**Volume per atom and minimum optical phonon frequency of crystals that contain oxygen**

SIESTA 5.4.2 calculations with PBE gave the volume per atom and minimum optical phonon frequency of the 9 crystals that contain oxygen tabulated below.

| crystal | structure | volume per atom (Å³) | min. optical phonon at Γ (cm⁻¹) |
|---|---|---|---|
| CuRhO2 | R-3m | 12.096 | 124 |
| LuVO4 | I4_1/amd | 13.174 | 95 |
| ZrO2 | P4_2/mnm | 13.101 | 116 |
| ZrTiO4 | I-4m2 | 13.167 | -172 |
| SnO2 | Pbcn | 12.664 | 124 |
| CsGaSO | Pmm2 | 24.361 | 38 |
| CaSc2CO2 | I4/mmm | 15.246 | 121 |
| Cd3SiO | Pm-3m | 19.536 | -69 |
| ZrHfO4 | Cmmm | 12.933 | 102 |

Crystals with a higher minimum optical phonon frequency mostly have a smaller volume per atom. CsGaSO is an exception: its minimum optical phonon frequency is higher than that of ZrTiO4 (38 cm⁻¹ against -172 cm⁻¹), yet its volume per atom is larger (24.361 Å³ against 13.167 Å³). The same reversal holds for CaSc2CO2 relative to ZrHfO4: a higher minimum optical phonon frequency (121 cm⁻¹ against 102 cm⁻¹) together with a larger volume per atom (15.246 Å³ against 12.933 Å³).

The table gives imaginary phonon frequencies as negative numbers. Any such value means the structure is not stable in this form.